# Computed values of outward shift of the neighbours and maximum atomic spin moment, point defects in crystals that contain silicon

Here you find 7 point defects in crystals that contain silicon, each with its outward shift of the neighbours and maximum atomic spin moment. These numbers come from PBE calculations run in Quantum ESPRESSO.

```
crystal   crystal structure                                                               defect  mean outward shift of neighbours (Å)  max. spin moment of an atom (μB)
Si3Ge3N8                 Cc                            N vacancy (site 2 of 8), cell of 27 atoms                                 −0.02                              0.08
Si3N4                 I-43d                                          N vacancy, cell of 27 atoms                                 −0.05                              0.05
MgSiO3                  R32                                  Mg-on-Si antisite, cell of 40 atoms                                  0.19                              0.26
SiC                   I-4m2  Si vacancy, +1% biaxial strain in the (001) plane, cell of 31 atoms                                  0.19                              0.24
V6SiGe                 Pm-3                                  Si-on-Ge antisite, cell of 32 atoms                                 −0.03                              0.06
VNiSi          half-Heusler                                   V-on-Ni antisite, cell of 24 atoms                                  0.01                              0.56
Si5GeN8                  Pm                            N vacancy (site 1 of 8), cell of 27 atoms                                 −0.07                              0.10
```

- Averaged over the 3 crystals that contain nitrogen, the outward shift of the neighbours is −0.05 Å. For the remaining crystals the mean is 0.09 Å.
- In most cases, the crystal with the larger outward shift of the neighbours also has the larger maximum atomic spin moment.
- This does not hold for the Si-on-Ge antisite in V6SiGe and the N vacancy in Si5GeN8. The outward shift of the neighbours of the Si-on-Ge antisite in V6SiGe is larger (−0.03 Å against −0.07 Å), but its maximum atomic spin moment of 0.06 μB is smaller than the 0.10 μB of the N vacancy in Si5GeN8.